The table below lists 10 sheets that contain tin with their band gap, electron affinity and ionisation energy. All of these values come from r2SCAN+rVV10 calculations run in VASP. The geometry of each crystal comes from an earlier relaxation with r2SCAN+D3(BJ).

```
crystal            form  band gap (eV)  electron affinity (eV)  ionisation energy (eV)
Zr2HfSnS8      2 layers           1.24                   5.610                   6.848
SnF4           2 layers           4.67                   6.656                  11.322
Pt2SnS6    single layer           1.71                   4.720                   6.431
SnO            2 layers           1.21                   3.531                   4.737
BaSnF4     single layer           4.52                   1.420                   5.935
ZrSn3S8    single layer           1.12                   5.842                   6.961
ZrSnS4         2 layers           0.56                   6.361                   6.921
PtSn2S6        2 layers           1.70                   4.905                   6.610
HfSnSe2S2  single layer           0.28                   6.196                   6.478
HfSnS4         2 layers           0.62                   6.298                   6.923
```

Roughly speaking, the crystals that have the larger electron affinity are also the ones with the higher ionisation energy, though there are exceptions. Not every pair fits. For ZrSnS4 the electron affinity is 6.361 eV and for ZrSn3S8 it is 5.842 eV, so ZrSnS4 is ahead there. Its ionisation energy, however, is lower: 6.921 eV for ZrSnS4, 6.961 eV for ZrSn3S8. Of all the crystals here, SnF4 has the largest electron affinity, at 6.656 eV, and BaSnF4 has the smallest, at 1.420 eV. The 7 crystals that contain sulfur have a mean electron affinity of 5.705 eV. For the rest, the mean is 3.869 eV.